**Table of maximum atomic spin moment and volume per atom for crystals that contain boron**

The table below lists maximum atomic spin moment and volume per atom for 10 crystals that contain boron. These are calculated values, obtained with PBE using VASP 6.6.1.

| crystal | structure | max. spin moment of an atom (μB) | volume per atom (Å³) |
|---|---|---|---|
| Sc2Ni21B6 | Fm-3m | 0.0 | 10.1 |
| Fe6BC | Pmc2_1 | 2.2 | 9.6 |
| YNi12B6 | R-3m | 0.0 | 10.0 |
| TaCoB2 | Pnma | 0.0 | 9.6 |
| NbV3In2B | Fd-3m | 0.0 | 15.8 |
| Y4MnFe2B6 | R-3m | 3.7 | 14.1 |
| YNiB2C2 | I4/mmm | 0.0 | 9.6 |
| Mn2CrSiB | I4/mcm | 1.4 | 11.2 |
| Sr2YCo13B2 | P6/mmm | 1.7 | 13.4 |
| Fe2CoB | I-4 | 2.3 | 9.6 |

In this table there is no clear relation between the maximum atomic spin moment and the volume per atom. If you take only the 3 crystals that contain iron, their mean maximum atomic spin moment is 2.7 μB. For the others it is 0.4 μB.